Calculated elastic constant C44, elastic constant C33 and maximum zone-centre phonon frequency without LO shift across crystals of space group R3m

For 12 crystals of space group R3m, we calculated elastic constant C44, elastic constant C33 and maximum zone-centre phonon frequency without LO shift with GFN1-xTB as implemented in tblite 0.8.0, and the results are collected below. The mean atomic mass in the table is not a calculated result: it follows directly from the chemical formula.

```
crystal      mean atomic mass (u)  C44 (GPa)  C33 (GPa)  max. phonon at Γ, no LO shift (cm⁻¹)
Al2Ga2SbAs3                 67.49      22.34     107.88                                338.53
Ga4InAs5                    76.83      22.09     107.86                                255.74
Al4GaAs5                    55.23      24.81     114.73                                366.39
SiGe4Sn5                    91.22      17.08      96.43                                357.61
Al2GaIn4P7                  57.13      25.67     124.24                                392.15
Ga5As2P3                    59.14      31.41     124.76                                335.14
B4As2PN                     29.76     116.86     436.35                                916.70
Si7GeSn2                    50.66      25.05     135.13                                503.13
Si3Ge7                      59.27      33.61     132.95                                376.59
CuAgCl2                     60.58       6.10      76.93                                260.04
AlB3P2N2                    18.67      98.54     371.14                                869.23
Al8As5P3                    42.71      26.95     126.19                                432.83
```

The highest elastic constant C44 in the table belongs to B4As2PN (116.86 GPa), the lowest to CuAgCl2 (6.10 GPa). The elastic constant C44 and the elastic constant C33 move in the same direction for most of these crystals, with a higher elastic constant C44 generally meaning a higher elastic constant C33.

The tendency does not hold for Ga5As2P3 and Si7GeSn2. The elastic constant C44 is 31.41 GPa for Ga5As2P3 and 25.05 GPa for Si7GeSn2, while the elastic constant C33 is 124.76 GPa and 135.13 GPa respectively, so the elastic constant C33 of Ga5As2P3 is lower. If we split the table, the 5 crystals that contain phosphorus average 59.89 GPa in elastic constant C44, the remaining ones 21.58 GPa.